Density of states near the Fermi level, distance to the site's neighbours and change in volume per atom for lutetium-doped crystals

Calculated values of density of states near the Fermi level, distance to the site's neighbours and change in volume per atom for 6 lutetium-doped crystals follow. Method: PBEsol. Program: unnamed code.

| crystal | crystal structure | defect | DOS within 0.4 eV of the Fermi level (states/eV per atom) | mean distance to neighbours (Å) | change in volume (%) |
|---|---|---|---|---|---|
| Sc2C | CdI2 type | Lu-doped, cell of 27 atoms | 0.82 | 2.3461 | 0.81 |
| Nb | bcc | Lu-doped, cell of 32 atoms | 1.42 | 2.9268 | 1.12 |
| Ca3NbO4 | Pm-3m | Lu-doped, cell of 32 atoms | 0.39 | 2.2511 | −0.06 |
| ThIr2 | cubic Laves | Lu-doped, cell of 24 atoms | 0.83 | 3.1547 | −0.66 |
| HfN | rock salt | Lu-doped, cell of 54 atoms | 0.27 | 2.2890 | 0.40 |
| Pt | fcc | Lu-doped, cell of 36 atoms | 1.37 | 2.7920 | 0.94 |

Distance to the site's neighbours and density of states near the Fermi level tend to rise together: a larger distance to the site's neighbours mostly means a higher density of states near the Fermi level. Against this, Lu-doped ThIr2 has a larger distance to the site's neighbours than Lu-doped Nb (3.1547 Å against 2.9268 Å) but a lower density of states near the Fermi level (0.83 states/eV per atom against 1.42 states/eV per atom). Of these crystals, Lu-doped Nb has the highest density of states near the Fermi level, at 1.42 states/eV per atom, and Lu-doped HfN the lowest density of states near the Fermi level, at 0.27 states/eV per atom.